**Calculated ionisation energy, effective hole mass and minimum direct gap of sheets that contain selenium**

Below are the ionisation energy, effective hole mass and minimum direct gap of 10 sheets that contain selenium. They come from rVV10 calculations in the unnamed plane-wave code.

| crystal | form | ionisation energy (eV) | hole mass (mₑ) | minimum direct gap (eV) |
|---|---|---|---|---|
| ScSiSe3 | single layer | 6.236 | 0.302 | 1.4 |
| MoSe2 | 2 layers | 5.248 | 1.299 | 1.4 |
| HfIn2Se3 | 2 layers | 4.089 | 0.496 | 0.4 |
| Al2Se5 | 4 layers | 5.416 | 0.625 | 1.4 |
| AsSe2 | single layer | 5.346 | 0.373 | 1.7 |
| GeSe | 4 layers | 4.811 | 0.320 | 1.0 |
| BiSbTeSe2 | single layer | 5.815 | 0.507 | 1.1 |
| MgPSe3 | 3 layers | 6.051 | 0.587 | 1.9 |
| PbAs2Te2Se2 | 2 layers | 5.105 | 0.390 | 0.5 |
| ZrHf2Se4S2 | single layer | 5.870 | 0.207 | 1.4 |

The minimum direct gap is largest for MgPSe3, at 1.9 eV, and smallest for HfIn2Se3, at 0.4 eV. Crystals with a higher ionisation energy tend to have a larger minimum direct gap. Compare ScSiSe3 with AsSe2. The ionisation energy of ScSiSe3 is higher, at 6.236 eV against 5.346 eV. But its minimum direct gap is smaller, at 1.4 eV against 1.7 eV.